# Crystals that contain technetium: volume per atom and density

For 6 crystals that contain technetium, the volume per atom and density given below were calculated with LDA using VASP 6.6.1.

```
crystal,volume per atom (Å³),density (g/cm³)
NbTc (Cmmm),15.37,10.3
OsTc3 (P-6m2),13.78,14.5
AuTc (P4/mmm),15.01,16.3
ReTc (WC type),14.11,16.7
OsTc (CsCl type),14.07,16.9
IrTc (WC type),13.77,17.4
```

The density ranges from 10.3 g/cm³ for NbTc to 17.4 g/cm³ for IrTc. Volume per atom and density tend to move in opposite directions, a larger volume per atom mostly going with a lower density. Although the volume per atom of ReTc is larger than that of OsTc3 (14.11 Å³ against 13.78 Å³), its density is higher (16.7 g/cm³ against 14.5 g/cm³). ReTc is denser than OsTc3 despite its larger volume per atom, because its atoms are heavier on average, at 141.61 u against 120.31 u.

Volumes obtained with LDA are usually slightly smaller than measured ones, which makes the densities slightly too high.